The table gives minimum direct gaps of 7 crystals that contain oxygen. These are calculated values, obtained with RPBE in ABINIT. Before these calculations, the structures were relaxed with PBE. Mean atomic mass is included for reference. It is derived from the formula alone.

<table>
<tr><th>crystal</th><th>minimum direct gap (eV)</th><th>mean atomic mass (u)</th></tr>
<tr><td>TiSiO4 (Cmmm)</td><td>1.1</td><td>23</td></tr>
<tr><td>ZnSnO3 (R32)</td><td>1.2</td><td>46</td></tr>
<tr><td>GaInO3 (R-3)</td><td>1.7</td><td>47</td></tr>
<tr><td>LiTaO3 (R-3c)</td><td>3.4</td><td>47</td></tr>
<tr><td>Mg2HfTiO6 (Fm-3m)</td><td>1.3</td><td>37</td></tr>
<tr><td>GeSnO4 (Cmmm)</td><td>0.7</td><td>43</td></tr>
<tr><td>GeSnO3 (Amm2)</td><td>2.2</td><td>48</td></tr>
</table>

The trend is positive. Crystals whose mean atomic mass is higher usually show a larger minimum direct gap. The trend fails for ZnSnO3 and Mg2HfTiO6. Of the two, ZnSnO3 has the higher mean atomic mass, at 46 u against 37 u. Yet its minimum direct gap of 1.2 eV is smaller than the 1.3 eV of Mg2HfTiO6.